Crystals that contain germanium: band gaps

I ran G0W0@PBE calculations in VASP 6.6.1 for 16 crystals that contain germanium, and the table collects the resulting band gaps. The atomic positions and cell shapes were taken from a prior LDA relaxation. The mean atomic mass column comes from the chemical formula alone, not from the calculations.

```
crystal,structure,band gap (eV),mean atomic mass (u)
TiPtGe,half-Heusler,1.305,105.2
GeTe,R3m,0.384,100.1
TiSi3Ge4,P-43m,0.547,52.8
HfGeO4,Cmmm,3.524,52.5
HfGeO4,Pc,5.836,52.5
HfGeO4,I-4m2,5.218,52.5
SiGe,P3m1,0.842,50.4
SiGe,Pmm2,0.777,50.4
GeS2,I-42d,3.517,45.6
TiGeC2,P6_3mc,1.596,36.1
GeO2,P3_221,5.870,34.9
MgGeN2,R3m,1.597,31.2
MgGeO3,R-3,6.644,29.0
SiGeO4,Pmn2_1,5.766,27.5
Mg2TiGeO6,R3,5.643,26.5
Mg2SiGeO6,R3,7.648,24.5
```

Of all the entries, Mg2SiGeO6 comes out with the largest band gap (7.648 eV) and GeTe with the smallest (0.384 eV). In most cases, a crystal whose band gap is larger has a mean atomic mass that is lower. An example that does not fit is HfGeO4 (Pc) against MgGeN2: 5.836 eV against 1.597 eV in band gap, but 52.5 u against 31.2 u in mean atomic mass, so the mean atomic mass of HfGeO4 (Pc) is higher. A similar case is HfGeO4 (I-4m2) against TiGeC2. The band gap of HfGeO4 (I-4m2) is larger (5.218 eV versus 1.596 eV), but its mean atomic mass of 52.5 u is higher than the 36.1 u of TiGeC2. Averaged over the 8 entries that contain oxygen, the band gap is 5.769 eV, compared with 1.321 eV for the remaining ones.